Here are the change in volume per atom and distance to the site's neighbours for 6 point defects in crystals that contain silicon. All values were calculated with PET-MAD-S 1.6, using UPET.

```
crystal   crystal structure    defect  change in volume (%)  mean distance to neighbours (Å)
Si3Ge3N8                 Pm   6.25% O                   0.2                           1.8454
Si2GeC                 P3m1   11.1% P                  −0.9                           2.2455
Co2NiSi6              P-3m1  4.17% As                   0.8                           2.3253
WSi2                 I4/mmm   11.1% V                  −0.8                           2.5688
Ti3IrSi4                 Pm  6.25% Ge                   0.8                           2.6325
Mo5Si3               I4/mcm  8.33% In                   2.3                           2.6897
```

Crystals with a larger distance to the site's neighbours mostly have a larger change in volume per atom as well. Compare Si2GeC with 11.1% P and Si3Ge3N8 with 6.25% O: the distance to the site's neighbours is larger for Si2GeC with 11.1% P (2.2455 Å, against 1.8454 Å), but the change in volume per atom is smaller (−0.9 %, against 0.2 %). Mo5Si3 with 8.33% In has the largest change in volume per atom in the table, 2.3 %, and Si2GeC with 11.1% P the smallest, −0.9 %.